Memo on band gaps of crystals that contain tellurium

The band gaps of 7 crystals that contain tellurium are tabulated below. I obtained them from calculations with PBEsol+D3, carried out in PySCF. Structural relaxation was done separately, with PBE, before the calculations reported here. The column with the mean atomic mass comes from the formula alone.

| crystal | band gap (eV) | mean atomic mass (u) |
|---|---|---|
| Li2Te (antifluorite) | 2.89 | 47.2 |
| ZnTe (zinc blende) | 1.01 | 96.5 |
| AlCuTe2 (I-42d) | 0.96 | 86.4 |
| CdTe (zinc blende) | 0.45 | 120.0 |
| HgCdTe2 (P-4m2) | 0.00 | 142.1 |
| CdHg3Te4 (P-43m) | 0.00 | 153.1 |
| HgTe (zinc blende) | 0.00 | 164.1 |

The series ZnTe 1.01 eV, CdTe 0.45 eV, HgTe 0.00 eV changes one element down a group of the periodic table, and each step lowers the band gap. In general, a larger band gap goes with a lower mean atomic mass in this set, with some exceptions. One exception is ZnTe: its band gap is larger than that of AlCuTe2 (1.01 eV against 0.96 eV), yet its mean atomic mass is higher (96.5 u against 86.4 u). Averaged over the 3 crystals that contain mercury, the band gap is 0.00 eV, against 1.33 eV for the rest.

Band gaps calculated with PBEsol+D3 are usually smaller than measured ones.